The density, mean nearest-neighbour distance and minimum direct gap shown below were not measured but calculated, with SCAN+rVV10 in VASP 6.6.1, for 11 crystals that contain germanium. We should keep in mind that the mean atomic mass is fixed by the formula and is therefore not a calculated result.

```json
[
  {"crystal": "Mg2SiGeO6", "structure": "C2/m", "density (g/cm³)": 4.8, "mean nearest-neighbour distance (Å)": 1.8679, "minimum direct gap (eV)": 4.485, "mean atomic mass (u)": 24.5},
  {"crystal": "Mg2TiGeO6", "structure": "C2/m", "density (g/cm³)": 4.7, "mean nearest-neighbour distance (Å)": 1.9404, "minimum direct gap (eV)": 2.844, "mean atomic mass (u)": 26.5},
  {"crystal": "GeF3", "structure": "Fm-3m", "density (g/cm³)": 3.3, "mean nearest-neighbour distance (Å)": 1.8567, "minimum direct gap (eV)": 4.714, "mean atomic mass (u)": 32.4},
  {"crystal": "Mg2GeSnO6", "structure": "C2/m", "density (g/cm³)": 5.6, "mean nearest-neighbour distance (Å)": 1.9766, "minimum direct gap (eV)": 3.109, "mean atomic mass (u)": 33.6},
  {"crystal": "AlGeP", "structure": "P3m1", "density (g/cm³)": 3.4, "mean nearest-neighbour distance (Å)": 2.3713, "minimum direct gap (eV)": 1.346, "mean atomic mass (u)": 43.5},
  {"crystal": "In2Ge2O7", "structure": "C2/m", "density (g/cm³)": 5.7, "mean nearest-neighbour distance (Å)": 1.8142, "minimum direct gap (eV)": 2.632, "mean atomic mass (u)": 44.3},
  {"crystal": "GeS", "structure": "P3m1", "density (g/cm³)": 3.7, "mean nearest-neighbour distance (Å)": 2.4147, "minimum direct gap (eV)": 2.034, "mean atomic mass (u)": 52.3},
  {"crystal": "CdGeP2", "structure": "I-42d", "density (g/cm³)": 4.6, "mean nearest-neighbour distance (Å)": 2.3854, "minimum direct gap (eV)": 1.180, "mean atomic mass (u)": 61.7},
  {"crystal": "GeSe2", "structure": "I-42d", "density (g/cm³)": 4.8, "mean nearest-neighbour distance (Å)": 2.3712, "minimum direct gap (eV)": 1.988, "mean atomic mass (u)": 76.9},
  {"crystal": "TiPtGe", "structure": "half-Heusler", "density (g/cm³)": 10.2, "mean nearest-neighbour distance (Å)": 2.5525, "minimum direct gap (eV)": 2.064, "mean atomic mass (u)": 105.2},
  {"crystal": "TaIrGe", "structure": "half-Heusler", "density (g/cm³)": 14.2, "mean nearest-neighbour distance (Å)": 2.5648, "minimum direct gap (eV)": 1.874, "mean atomic mass (u)": 148.6}
]
```

There is a clear trend between the mean nearest-neighbour distance and the mean atomic mass. On the whole, the crystals with a larger mean nearest-neighbour distance also show a higher mean atomic mass. An exception can be found in Mg2TiGeO6 and In2Ge2O7. With 1.9404 Å, Mg2TiGeO6 has a larger mean nearest-neighbour distance than In2Ge2O7 with 1.8142 Å, yet its mean atomic mass (26.5 u) is lower than the mean atomic mass of In2Ge2O7 (44.3 u). Of all the crystals listed, TaIrGe has the largest mean nearest-neighbour distance (2.5648 Å) and In2Ge2O7 the smallest (1.8142 Å).